Reading a table of films with (100) faces: mean nearest-neighbour distance, electron affinity, band gap and surface energy

The table below lists the mean nearest-neighbour distance, electron affinity, band gap and surface energy of 15 films with (100) faces, all calculated with PBEsol in the unnamed code.

```
crystal         crystal structure    film  mean nearest-neighbour distance (Å)  electron affinity (eV)  band gap (eV)  surface energy (J/m²)
KLaHf2O6(100)               I-42m   5.7 Å                                 2.09                     1.6          3.732                   1.05
Mg2SbN3(100)               Cmc2_1  10.3 Å                                 2.00                     3.4          1.509                   1.33
SrTiO3(100)                I4/mcm  11.0 Å                                 1.99                     3.8          2.550                   1.08
Ag2GeTeS2(100)               Imm2   6.2 Å                                 2.35                     4.7          0.471                   0.33
In5Sb2P3(100)               I-4m2   4.3 Å                                 2.55                     3.8          0.988                   0.46
Ga5AsP3N(100)                Imm2   3.8 Å                                 2.18                     4.4          0.574                   0.63
Sr5TeSe4(100)                I4/m   5.0 Å                                 2.98                     2.1          2.461                   0.53
KLaTiO4(100)               P4/nmm   9.5 Å                                 2.10                     2.0          2.535                   0.87
LiInO2(100)              I4_1/amd   6.5 Å                                 2.12                     3.6          1.867                   0.79
ZrTiO4(100)                 I-4m2   7.8 Å                                 1.90                     3.8          3.016                   0.69
Sr2FeClO3(100)             P4/nmm   3.9 Å                                 2.21                     3.9          0.599                   0.69
Lu4S5O(100)                    C2  14.7 Å                                 2.39                     3.2          2.407                   0.69
CsAg3S2(100)                 C2/m  21.9 Å                                 2.62                     3.6          0.395                   0.48
WO3(100)                   P4/ncc   5.2 Å                                 1.76                     5.6          2.724                   0.87
Al2In2S5O(100)                 C2   4.5 Å                                 2.26                     5.1          0.719                   0.53
```

No crystal in the table exceeds the band gap of KLaHf2O6(100), which is 3.732 eV, and none falls below that of CsAg3S2(100), which is 0.395 eV. Crystals with a higher surface energy tend, on the whole, to have a larger band gap as well. Compare Mg2SbN3(100) with ZrTiO4(100): Mg2SbN3(100) has the higher surface energy, 1.33 J/m² as against 0.69 J/m², and yet its band gap (1.509 eV) is smaller than that of ZrTiO4(100) (3.016 eV).